The table lists the density of states near the Fermi level and defect formation energy of 19 carbon interstitials, calculated with PBEsol in Quantum ESPRESSO.

| crystal | crystal structure | defect | DOS within 0.4 eV of the Fermi level (states/eV per atom) | defect formation energy (eV) |
|---|---|---|---|---|
| TaN | WC type | C interstitial, −1% biaxial strain in the (0001) plane, cell of 37 atoms | 0.129 | 6.3 |
| ScTaB4 | Pmmm | C interstitial, cell of 25 atoms | 0.176 | 5.7 |
| TiN | NiAs type | C interstitial, cell of 37 atoms | 0.354 | 5.5 |
| TiNbCN | R3m | C interstitial, cell of 29 atoms | 0.359 | 4.5 |
| WMo3N4 | P-3m1 | C interstitial, cell of 33 atoms | 0.387 | 4.5 |
| TiNb4CN4 | C2/m | C interstitial, cell of 31 atoms | 0.379 | 4.4 |
| Zr6CN5 | P-3m1 | C interstitial, cell of 37 atoms | 0.293 | 4.2 |
| HfTiNbC3 | P3m1 | C interstitial, cell of 25 atoms | 0.281 | 4.2 |
| ZrHf3Ti2N6 | P2/m | C interstitial, cell of 25 atoms | 0.317 | 4.1 |
| ZrNbCN | P4/mmm | C interstitial, cell of 33 atoms | 0.334 | 4.0 |
| Al2Pt | antifluorite | C interstitial, cell of 25 atoms | 0.319 | 2.9 |
| AlMo3 | Pm-3n | C interstitial, cell of 33 atoms | 0.463 | 2.6 |
| Zn7Mo | Fm-3m | C interstitial, cell of 33 atoms | 0.252 | 1.8 |
| WMo5 | P4/mmm | C interstitial, cell of 25 atoms | 0.647 | 1.8 |
| ScAl2 | cubic Laves | C interstitial, cell of 25 atoms | 0.481 | 1.7 |
| Mn3W3C | Fd-3m | C interstitial, cell of 29 atoms | 0.866 | 1.5 |
| TiAl4Ni | Amm2 | C interstitial, cell of 37 atoms | 0.465 | 0.5 |
| Nb6CN2 | P-3m1 | C interstitial, cell of 37 atoms | 0.420 | −0.5 |
| Nb | bcc | C interstitial, cell of 33 atoms | 1.134 | −0.9 |

The highest defect formation energy belongs to the C interstitial in TaN (6.3 eV), the lowest to the C interstitial in Nb (−0.9 eV). In most cases, the density of states near the Fermi level is lower where the defect formation energy is higher. The trend does not hold for the C interstitial in WMo3N4 and the C interstitial in Zn7Mo. Although the defect formation energy of the C interstitial in WMo3N4 is higher (4.5 eV versus 1.8 eV), its density of states near the Fermi level, 0.387 states/eV per atom, is higher than that of the C interstitial in Zn7Mo, 0.252 states/eV per atom. For the 9 crystals that contain nitrogen, the defect formation energy averages 4.1 eV, compared with 2.2 eV for the rest.

Each defect is neutral. The reference for exchanged atoms is the corresponding pure element.